For 20 crystals of three elements, the shear modulus and elastic constant C12 were calculated with PBEsol using VASP 6.6.1, and the results are collected in the following table.

\begin{tabular}{lrrr}
\hline
crystal & structure & shear modulus (GPa) & C12 (GPa) \\
\hline
TiAlNi2 & Heusler & 71.8 & 153.01 \\
LaRu2As2 & I4/mmm & 62.3 & 116.56 \\
AuIrS2 & R-3m & 38.9 & 78.55 \\
LaTeF & P4/nmm & 38.2 & 56.82 \\
Ga2SiS & I-42d & 37.1 & 54.30 \\
B3PN2 & I-4m2 & 253.4 & 52.51 \\
MgHgO2 & R-3m & 28.1 & 49.67 \\
InBAs2 & R3m & 33.3 & 45.31 \\
Sn2SeO3 & R-3m & 43.0 & 42.99 \\
AlIn2As3 & P3m1 & 30.2 & 40.82 \\
PtTeS & F-43m & 22.2 & 36.41 \\
La3InC & Pm-3m & 36.5 & 34.74 \\
Lu3TlC & Pm-3m & 78.8 & 34.17 \\
Be5SeS4 & I-4m2 & 63.2 & 28.76 \\
Al5Sb3As2 & I-4m2 & 32.0 & 25.90 \\
NaInTe2 & R-3m & 17.6 & 24.20 \\
In2HgTe4 & I-4 & 14.3 & 19.31 \\
Rb2PtSi2 & P-3m1 & 8.7 & 12.29 \\
YHF2 & P4/mmm & 25.8 & 12.25 \\
KMgSb & P4/nmm & 15.3 & 7.71 \\
\hline
\end{tabular}

On the whole, the elastic constant C12 follows the shear modulus, with crystals of higher shear modulus mostly showing a higher elastic constant C12. Comparing Lu3TlC with Ga2SiS shows a departure from the tendency: Lu3TlC has the higher shear modulus (78.8 GPa versus 37.1 GPa) but the lower elastic constant C12 (34.17 GPa versus 54.30 GPa). Although the shear modulus of LaRu2As2 (62.3 GPa) is close to that of Be5SeS4 (63.2 GPa), the elastic constant C12 is 116.56 GPa for the one and 28.76 GPa for the other. Among all entries, the highest shear modulus is found for B3PN2 and the lowest shear modulus for Rb2PtSi2, with values of 253.4 GPa and 8.7 GPa respectively.